This table holds band gap, density and mean nearest-neighbour distance for 8 crystals that contain phosphorus. The calculations used HISS+SOC as implemented in the unnamed code. The mean atomic mass is not a calculated result. It follows from the formula.

| crystal | band gap (eV) | density (g/cm³) | mean nearest-neighbour distance (Å) | mean atomic mass (u) |
|---|---|---|---|---|
| TaP (I4_1md) | 0.00 | 11.396 | 2.5088 | 106.0 |
| In5As4P (Imm2) | 0.88 | 5.506 | 2.5912 | 90.5 |
| Ga5As4P (Imm2) | 2.02 | 5.148 | 2.4060 | 67.9 |
| Al4In2Sb4AsP (Cm) | 0.44 | 4.591 | 2.5934 | 77.5 |
| Al2InSb2P (P3m1) | 0.42 | 4.446 | 2.5850 | 73.9 |
| AlIn3P4 (P3m1) | 2.36 | 4.301 | 2.4669 | 61.9 |
| Al3Ga2InP6 (P3m1) | 2.19 | 3.435 | 2.3746 | 43.4 |
| MgGeP2 (I-42d) | 2.35 | 3.035 | 2.3702 | 39.7 |

In most cases, the crystal with the higher mean atomic mass has the smaller band gap. Compare In5As4P and Al2InSb2P. In5As4P has a higher mean atomic mass (90.5 u, against 73.9 u for Al2InSb2P), but a larger band gap (0.88 eV, against 0.42 eV). Of all crystals here, AlIn3P4 has the largest band gap (2.36 eV) and TaP the smallest band gap (0.00 eV).

Some of these crystals exist only on paper. The calculations do not show whether they can all be made.